The table below lists the volume per atom, heat capacity at 300 K and transverse speed of sound of 18 crystals of space group Pm-3m, calculated at the PET-OMAD-S level with UPET.

| crystal | volume per atom (Å³) | isobaric heat capacity at 300 K (J/(K·mol of atoms)) | transverse speed of sound (km/s) |
|---|---|---|---|
| Sc3SnB | 19.5 | 22 | 3.9 |
| ScHf3N4 | 11.3 | 19 | 3.8 |
| YSc3Sb4 | 25.6 | 24 | 2.5 |
| TaO | 12.2 | 20 | 3.3 |
| Sc3InN | 17.2 | 22 | 4.0 |
| Ba3PbF8 | 18.9 | 24 | 1.8 |
| SrCa3F8 | 13.9 | 23 | 3.4 |
| Sr4TeSe3 | 31.4 | 25 | 2.3 |
| Sr4Te3Se | 34.5 | 25 | 2.1 |
| Cs3RbF4 | 25.4 | 26 | 1.6 |
| SrCa3Te4 | 32.4 | 25 | 2.3 |
| Sc4SN3 | 12.6 | 21 | 5.7 |
| CdPb3F8 | 16.0 | 25 | 1.7 |
| CaPb3Se4 | 27.8 | 25 | 1.8 |
| BaB6 | 10.9 | 14 | 5.8 |
| LuTi3H8 | 7.7 | 10 | 2.5 |
| LuRh3B | 14.0 | 22 | 2.5 |
| BaSr3O4 | 18.0 | 24 | 3.1 |

Sr4Te3Se shows the largest volume per atom in the table, at 34.5 Å³, whilst LuTi3H8 shows the smallest, at 7.7 Å³. The data suggest that the heat capacity at 300 K is generally higher for crystals with a larger volume per atom. Compare Sc3SnB with CdPb3F8: volume per atom 19.5 Å³ against 16.0 Å³, heat capacity at 300 K 22 J/(K·mol of atoms) against 25 J/(K·mol of atoms). Here the larger volume per atom comes with a lower heat capacity at 300 K, contrary to the tendency. Another departure from the trend is seen with Sr4TeSe3 and Cs3RbF4. The volume per atom of Sr4TeSe3 is larger than that of Cs3RbF4 (31.4 Å³ against 25.4 Å³), but the heat capacity at 300 K of Sr4TeSe3 is lower, at 25 J/(K·mol of atoms) compared with 26 J/(K·mol of atoms).